### Calculated density of states near the Fermi level and defect formation energy of point defects in crystals that contain yttrium

Calculations with r2SCAN in GPAW yield the density of states near the Fermi level and defect formation energy of 10 point defects in crystals that contain yttrium, which the table collects.

```
crystal,crystal structure,defect,DOS within 0.4 eV of the Fermi level (states/eV per atom),defect formation energy (eV)
SrYPb6,Fm-3m,"Sr-on-Pb antisite, cell of 32 atoms",0.43,-0.35
YB2,P6/mmm,"H interstitial, cell of 25 atoms",0.26,0.05
YAlPd,P-62m,"Al vacancy, cell of 26 atoms",0.62,1.87
YAl2,cubic Laves,"Al vacancy, cell of 23 atoms",0.56,2.31
YSc3B8,P6/mmm,"B vacancy (site 2 of 2), cell of 23 atoms",0.31,2.86
Y5Pb3,P6_3/mcm,"Pb vacancy, cell of 31 atoms",0.69,3.65
YC2,I4/mmm,"Y vacancy, cell of 23 atoms",0.21,3.66
YAl3,P6_3/mmc,"Al interstitial, cell of 25 atoms",0.27,3.97
YTiGe,P4/nmm,"Y interstitial, cell of 25 atoms",0.81,4.05
YB4,P4/mbm,"Y vacancy, cell of 39 atoms",0.13,4.71
```

The defect formation energy does not follow the density of states near the Fermi level in any recognisable way within this table. Among the crystals, 3 contain boron. Their densities of states near the Fermi level average 0.23 states/eV per atom, those of the others 0.51 states/eV per atom.

The defects carry no charge, and atoms removed or added are exchanged with the pure elements.